The table lists the gap between filled and empty levels and maximum atomic spin moment of 11 point defects in crystals that contain silicon, calculated with PBEsol0 in VASP. The crystal structures were relaxed with PBEsol beforehand.

| crystal | crystal structure | defect | gap between filled and empty levels (eV) | max. spin moment of an atom (μB) |
|---|---|---|---|---|
| TiSi2O6 | C2 | V-doped, cell of 36 atoms | 3.6 | 0.93 |
| ScInSi2O7 | C2 | N-doped, cell of 33 atoms | 3.4 | 0.56 |
| MgZnSi2N4 | Pc | C-doped, cell of 32 atoms | 2.7 | 0.35 |
| Si3N4 | P31c | middle pair of C dopants, cell of 28 atoms | 2.4 | 0.39 |
| Ti3SiO8 | P-4m2 | As-doped, cell of 24 atoms | 2.1 | 0.38 |
| Si3Ge3N8 | P-6 | 8.33% Al | 1.1 | 0.33 |
| SiGe | zinc blende | Si vacancy, cell of 53 atoms | 0.6 | 0.17 |
| ZnSiN2 | R3m | N vacancy (next to 3 Si and 1 Zn), −1.2% biaxial strain in the (0001) plane, cell of 27 atoms | 0.0 | 0.10 |
| Si2GeN4 | Imma | Ge vacancy, cell of 27 atoms | 0.0 | 0.48 |
| Si2GeO6 | C2 | In-doped, cell of 36 atoms | 0.0 | 0.17 |
| Zr3Si3N8 | R3 | 6.25% S | 0.0 | 0.15 |

As a rule, the gap between filled and empty levels is larger where the maximum atomic spin moment is larger, with some exceptions. Compared with Si3Ge3N8 with 8.33% Al, the Ge vacancy in Si2GeN4 has the larger maximum atomic spin moment (0.48 μB against 0.33 μB) and still the smaller gap between filled and empty levels (0.0 eV against 1.1 eV).